Calculated elastic constant C12, elastic constant C13 and mean nearest-neighbour distance of crystals of space group P-3m1

The table lists the elastic constant C12, elastic constant C13 and mean nearest-neighbour distance of 13 crystals of space group P-3m1, as calculated at the MACE-MPA-0 level with MACE.

| crystal | C12 (GPa) | C13 (GPa) | mean nearest-neighbour distance (Å) |
|---|---|---|---|
| NiAuBi2 | 64.31 | 52.74 | 2.76 |
| Hf5MoC4 | 108.61 | 64.88 | 2.23 |
| ScInAg2O4 | 59.60 | 66.77 | 2.13 |
| La2O3 | 110.91 | 71.61 | 2.44 |
| ScAu2BiO4 | 65.08 | 83.65 | 2.11 |
| ScIn2BiO6 | 131.60 | 101.60 | 2.17 |
| HfCu2GeO4 | 72.70 | 111.53 | 1.92 |
| Sr3Ti2RuO9 | 111.15 | 112.62 | 2.14 |
| Hf4W2BN | 184.82 | 127.25 | 2.45 |
| ZrTa2SiC2 | 133.15 | 146.98 | 2.30 |
| ReMo2O9 | 100.88 | 153.97 | 1.90 |
| Zr2GeO6 | 161.91 | 185.86 | 2.11 |
| ZrNb2CN2 | 187.33 | 216.21 | 2.25 |

- The extremes of the elastic constant C12 are given by ZrNb2CN2 with 187.33 GPa at the upper end and by ScInAg2O4 with 59.60 GPa at the lower end.
- A tendency is observed for the elastic constant C13 to be higher where the elastic constant C12 is higher.
- ScIn2BiO6 goes against this: its elastic constant C12 is higher than that of ReMo2O9 (131.60 GPa against 100.88 GPa), yet its elastic constant C13 is lower (101.60 GPa against 153.97 GPa).

It should be kept in mind that the synthesis of all these crystals is not demonstrated by such calculations, and some are known only on paper.